Table of formation energy and bulk modulus for crystals that contain lithium

This table holds calculated formation energy and bulk modulus for 7 crystals that contain lithium, obtained with SevenNet-l3i5 in SevenNet.

```
crystal         structure  formation energy (eV/atom)  bulk modulus (GPa)
LiPd            CsCl type                       -0.43               60.88
Sr2LiAuO4          P4/mmm                       -1.87               78.15
Li2Al3AgO6           C2/m                       -2.34              133.93
LiAlSn2O6              R3                       -1.99              142.67
Li12Ag3Hg           Pm-3m                       -0.19               20.50
NaLiSe       half-Heusler                       -1.12               26.50
SrLi2TaNbO7          Cmmm                       -2.71              108.84
```

- On the whole, the bulk modulus fell as the formation energy rose, though not in every case.
- One exception was LiAlSn2O6: its formation energy was higher than that of SrLi2TaNbO7 (-1.99 eV/atom against -2.71 eV/atom), yet its bulk modulus was higher (142.67 GPa against 108.84 GPa).
- Averaged over the 4 crystals that contain oxygen, the bulk modulus was 115.90 GPa, compared with 35.96 GPa for the others.